### Computed density, mean nearest-neighbour distance and band gap, crystals of space group P-3m1

This table holds the density, mean nearest-neighbour distance and band gap of 11 crystals of space group P-3m1, calculated with optB88-vdW in SIESTA. Unlike the other columns, the mean atomic mass follows directly from the formula.

```json
[
  {"crystal": "Lu2O3", "density (g/cm³)": 10.2, "mean nearest-neighbour distance (Å)": 2.2362, "mean atomic mass (u)": 79.6, "band gap (eV)": 3.810},
  {"crystal": "LaScAl2O6", "density (g/cm³)": 4.5, "mean nearest-neighbour distance (Å)": 1.9542, "mean atomic mass (u)": 33.4, "band gap (eV)": 3.525},
  {"crystal": "LaYO3", "density (g/cm³)": 6.0, "mean nearest-neighbour distance (Å)": 2.3662, "mean atomic mass (u)": 55.2, "band gap (eV)": 3.482},
  {"crystal": "K2PtF6", "density (g/cm³)": 5.0, "mean nearest-neighbour distance (Å)": 2.1479, "mean atomic mass (u)": 43.0, "band gap (eV)": 2.368},
  {"crystal": "InAgBr2", "density (g/cm³)": 5.4, "mean nearest-neighbour distance (Å)": 2.9970, "mean atomic mass (u)": 95.6, "band gap (eV)": 1.492},
  {"crystal": "SrCd2As2", "density (g/cm³)": 5.8, "mean nearest-neighbour distance (Å)": 2.8491, "mean atomic mass (u)": 92.5, "band gap (eV)": 0.146},
  {"crystal": "Sr3Ti2RuO9", "density (g/cm³)": 5.5, "mean nearest-neighbour distance (Å)": 2.1256, "mean atomic mass (u)": 40.2, "band gap (eV)": 0.000},
  {"crystal": "Re2MoO9", "density (g/cm³)": 6.2, "mean nearest-neighbour distance (Å)": 1.8833, "mean atomic mass (u)": 51.0, "band gap (eV)": 0.000},
  {"crystal": "Ga2Ge2Te5", "density (g/cm³)": 6.0, "mean nearest-neighbour distance (Å)": 2.8871, "mean atomic mass (u)": 102.5, "band gap (eV)": 0.000},
  {"crystal": "Ga2Ge2Se5", "density (g/cm³)": 5.4, "mean nearest-neighbour distance (Å)": 2.6946, "mean atomic mass (u)": 75.5, "band gap (eV)": 0.000},
  {"crystal": "NbAl2Ru3", "density (g/cm³)": 8.5, "mean nearest-neighbour distance (Å)": 2.6333, "mean atomic mass (u)": 75.0, "band gap (eV)": 0.000}
]
```

Averaged over the 5 crystals that contain oxygen, the band gap is 2.163 eV. For the rest it is 0.668 eV. The band gap and the mean nearest-neighbour distance do not appear to be related in any clear way here.